# Table of volume per atom and band gap for crystals of two elements

This table holds volume per atom and band gap for 11 crystals of two elements. The values come from PBE+D2 calculations run in Quantum ESPRESSO 7.5.

| crystal | structure | volume per atom (Å³) | band gap (eV) |
|---|---|---|---|
| Nb2Se5 | C2/m | 33.535 | 0.000 |
| SrF2 | fluorite | 16.180 | 6.998 |
| SiO2 | P6_222 | 13.851 | 5.639 |
| MoSi2 | I4/mmm | 13.281 | 0.000 |
| CoPd | WC type | 12.863 | 0.000 |
| ZrSi | P6_3/mmc | 23.766 | 0.000 |
| CuI | rock salt | 22.320 | 0.000 |
| AlN | zinc blende | 10.531 | 3.317 |
| NiO2 | P-3m1 | 9.776 | 0.638 |
| NaCl | rock salt | 22.635 | 5.073 |
| CuI | P-3m1 | 25.590 | 1.582 |

For these crystals, the volume per atom and the band gap show no evident connection. For CuI (rock salt) and NaCl the volume per atom is almost the same, 22.320 Å³ and 22.635 Å³, but the band gaps differ clearly, at 0.000 eV and 5.073 eV.